The values in this table come from HSE06 calculations in the unnamed code and cover the band gap, density, mean nearest-neighbour distance and maximum zone-centre phonon frequency without LO shift of 11 crystals of space group Pnma.

```
crystal  band gap (eV)  density (g/cm³)  mean nearest-neighbour distance (Å)  max. phonon at Γ, no LO shift (cm⁻¹)
LaLuS3             3.4            5.574                                2.689                                 347.6
RuSi               0.0            8.118                                2.436                                 440.9
NiGe               0.0            8.280                                2.325                                 277.2
CsBaBr3            5.5            3.974                                3.308                                 143.0
CsSrBr3            5.5            3.782                                3.159                                 175.6
TiSi               0.0            4.332                                2.467                                 472.9
SnS                1.3            4.941                                2.622                                 299.4
CsSnBr3            3.2            4.238                                3.047                                 181.9
PtSi               0.0           12.416                                2.411                                 415.1
LaLuSe3            2.7            6.629                                2.812                                 206.4
CsGeBr3            3.3            4.155                                2.904                                 209.1
```

Of all entries, TiSi reaches the highest maximum zone-centre phonon frequency without LO shift (472.9 cm⁻¹), while CsBaBr3 shows the lowest (143.0 cm⁻¹). A higher maximum zone-centre phonon frequency without LO shift tends to go with a smaller mean nearest-neighbour distance in this table. TiSi departs from this tendency: its maximum zone-centre phonon frequency without LO shift is higher than that of NiGe (472.9 cm⁻¹ against 277.2 cm⁻¹), yet its mean nearest-neighbour distance is larger (2.467 Å against 2.325 Å). Among the 3 crystals that contain silicon, the mean maximum zone-centre phonon frequency without LO shift is 443.0 cm⁻¹, against 230.0 cm⁻¹ for all other entries.